For 10 films with (11-20) faces, net spin moment per atom and work function were calculated with PBEsol in Quantum ESPRESSO 7.5 and are tabulated below.

| crystal | crystal structure | film | net moment per atom (μB) | work function (eV) |
|---|---|---|---|---|
| CrB2(11-20) | P6/mmm | 5.9 Å | 0.12 | 5.6 |
| NiPt(11-20) | R-3m | 5.4 Å | 0.60 | 5.1 |
| Al2CoCu3(11-20) | – | 8 Å, Co at the surface | 0.13 | 4.7 |
| NiCu(11-20) | WC type | 3.7 Å | 0.29 | 4.6 |
| CoRh(11-20) | R-3m | 6.5 Å | 1.30 | 4.6 |
| CrSe(11-20) | NiAs type | 5.5 Å | 1.71 | 4.4 |
| Fe2AsI(11-20) | P-6m2 | 3.7 Å | 1.22 | 4.3 |
| TiCrSe2(11-20) | P-3m1 | 5.4 Å | 1.05 | 4.2 |
| NaCrSe2(11-20) | R-3m | 7.4 Å | 0.75 | 4.1 |
| VC(11-20) | WC type | 5.6 Å | 0.04 | 3.7 |

Extremes of net spin moment per atom: CrSe(11-20) at 1.71 μB and VC(11-20) at 0.04 μB. Work function and net spin moment per atom show no clear relation in this table. Crystals that contain selenium (3 in total) average 1.17 μB in net spin moment per atom, the others 0.53 μB.